### Comparison of distance to the site's neighbours and change in volume per atom across ruthenium-doped crystals

The table below lists the distance to the site's neighbours and change in volume per atom of 10 ruthenium-doped crystals, as calculated with PET-OMAD-S in UPET.

| crystal | crystal structure | defect | mean distance to neighbours (Å) | change in volume (%) |
|---|---|---|---|---|
| Al4CoNi3 | R-3m | Ru-doped, cell of 32 atoms | 2.513 | 1.10 |
| AgOsS3 | R3c | Ru-doped, cell of 30 atoms | 2.376 | -0.14 |
| VIr | P4/mmm | Ru-doped, cell of 32 atoms | 2.666 | -0.09 |
| MoP2 | Cmc2_1 | Ru-doped, cell of 36 atoms | 2.474 | -0.30 |
| LuOs3B2 | P6/mmm | Ru-doped, cell of 36 atoms | 2.165 | -0.14 |
| InP | wurtzite | Ru-doped, cell of 48 atoms | 2.264 | -1.29 |
| IrGe4 | P3_121 | Ru-doped, cell of 30 atoms | 2.515 | -0.22 |
| Rh2IrSn | I4/mmm | Ru-doped, cell of 32 atoms | 2.758 | -0.14 |
| Ir | fcc | Ru-doped, cell of 27 atoms | 2.692 | -0.18 |
| NiPtIr2Si4 | Pm | Ru-doped, cell of 32 atoms | 2.593 | -0.39 |

At one end of the range lies Ru-doped Al4CoNi3, whose change in volume per atom of 1.10 % is the largest in the table. At the other end lies Ru-doped InP, with -1.29 %. For the crystals listed here, the change in volume per atom cannot be predicted from the distance to the site's neighbours in any clear way. A similar distance to the site's neighbours does not guarantee a similar change in volume per atom. For Ru-doped Al4CoNi3 and Ru-doped IrGe4, the distance to the site's neighbours is 2.513 Å and 2.515 Å, but the change in volume per atom is 1.10 % and -0.22 %.